**Films with (11-20) faces: ionisation energy, band gap and electron affinity**

Calculated values (PBEsol+D3(BJ), GPAW) of the ionisation energy, band gap and electron affinity for 9 films with (11-20) faces follow. Before these calculations, each structure was relaxed with r2SCAN.

```
crystal           crystal structure    film  ionisation energy (eV)  band gap (eV)  electron affinity (eV)
ZnHgTeSe(11-20)                P3m1   8.6 Å                   5.472            1.1                    4.35
Al2InP3(11-20)                 P3m1   6.0 Å                   5.416            0.6                    4.87
Cs3BrCl2(11-20)               P-3m1   9.9 Å                   5.256            3.9                    1.33
GaInSbP(11-20)                 P3m1   4.2 Å                   5.272            1.4                    3.90
MgBeSe2(11-20)                 P3m1  11.6 Å                   5.822            2.9                    2.97
MgHg2S3(11-20)                 P3m1   4.1 Å                   5.971            1.9                    4.04
Zn3SeS2(11-20)                 P3m1   7.7 Å                   5.936            2.2                    3.72
Al2GaAs2P(11-20)               P3m1   7.9 Å                   5.370            1.1                    4.23
Ga2AsN(11-20)                  P3m1   5.4 Å                   5.117            0.6                    4.55
```

As a rule, a larger band gap goes with a smaller electron affinity, though not in every case. MgHg2S3(11-20) and GaInSbP(11-20) do not fit. The band gap is larger for MgHg2S3(11-20) (1.9 eV against 1.4 eV), while the electron affinity of MgHg2S3(11-20) is larger (4.04 eV against 3.90 eV). Mean band gap: 1.0 eV for the 3 crystals that contain gallium, 2.1 eV for the rest.